Calculated effective hole mass, mean nearest-neighbour distance and density for crystals of space group Pmm2

Below are the effective hole mass, mean nearest-neighbour distance and density of 17 crystals of space group Pmm2, each calculated with PBEsol using the unnamed plane-wave code.

```
crystal         hole mass (mₑ)  mean nearest-neighbour distance (Å)  density (g/cm³)
HfSi3Ge2Sn2O16            1.56                                 1.84              6.3
Nb2O5                     1.92                                 1.92              5.1
Ta2O5                     1.84                                 1.93              8.5
LaTaSn2O6                 0.67                                 2.04              6.5
Ca2ZnCdO4                 1.05                                 2.26              5.4
LaNbPb2S3O3               1.04                                 2.26              5.2
Si7Ge                     0.21                                 2.36              2.7
AlGa3As3P                 0.15                                 2.42              4.6
MgZr2PbS6                 0.92                                 2.44              3.7
MnCd3S4                   0.48                                 2.44              4.6
CaZr2PbS6                 0.74                                 2.51              4.1
MnCd3Se4                  0.26                                 2.56              5.5
Al6Sb5P                   0.28                                 2.57              4.0
Al3In3Sb5As               0.08                                 2.67              5.0
MnCd3Te4                  0.24                                 2.74              5.7
Cs2Sn2Br3Cl3              0.05                                 2.99              3.9
CsRbPb2IBr2Cl3            0.19                                 3.04              4.3
```

On the whole, a larger mean nearest-neighbour distance mostly comes with a smaller effective hole mass here. Compare Al6Sb5P with AlGa3As3P: Al6Sb5P has the larger mean nearest-neighbour distance (2.57 Å versus 2.42 Å), but an effective hole mass (0.28 mₑ) that is larger than that of AlGa3As3P (0.15 mₑ). I find another exception in CaZr2PbS6 and Si7Ge: CaZr2PbS6 has the larger mean nearest-neighbour distance of the two (2.51 Å versus 2.36 Å) and still shows a larger effective hole mass (0.74 mₑ versus 0.21 mₑ).